The table lists the volume per atom and formation energy of 13 crystals of space group R3m that contain lead. The values were calculated with PBE in SIESTA.

| crystal | volume per atom (Å³) | formation energy (eV/atom) |
|---|---|---|
| HgPb3Te4 | 45.5 | -0.246 |
| HgPbTe2 | 42.6 | -0.221 |
| SnPb6Te6Se | 34.7 | -0.441 |
| SnPbTeSe | 32.1 | -0.457 |
| SnPbTeS | 30.4 | -0.448 |
| Si6GePb3 | 27.1 | 0.360 |
| GePb2C | 26.9 | 1.002 |
| ZnPbAsP | 26.9 | 0.080 |
| Li4CdRh2Pb | 16.2 | -0.261 |
| Li4HgRh2Pb | 16.2 | -0.349 |
| Li4MgRh2Pb | 16.0 | -0.252 |
| Li4ZnRh2Pb | 15.0 | -0.290 |
| ZrTiPb2O6 | 13.8 | -2.532 |

The volume per atom of HgPb3Te4 is 45.5 Å³. This is the largest value in the table. The volume per atom of ZrTiPb2O6 is the smallest, at 13.8 Å³. Knowing the volume per atom of a crystal in this table says little about its formation energy. Averaged over the 5 crystals that contain tellurium, the volume per atom is 37.1 Å³. Averaged over the others, it is 19.8 Å³.

The volumes from PBE tend to be slightly larger than measured ones, and the densities slightly lower.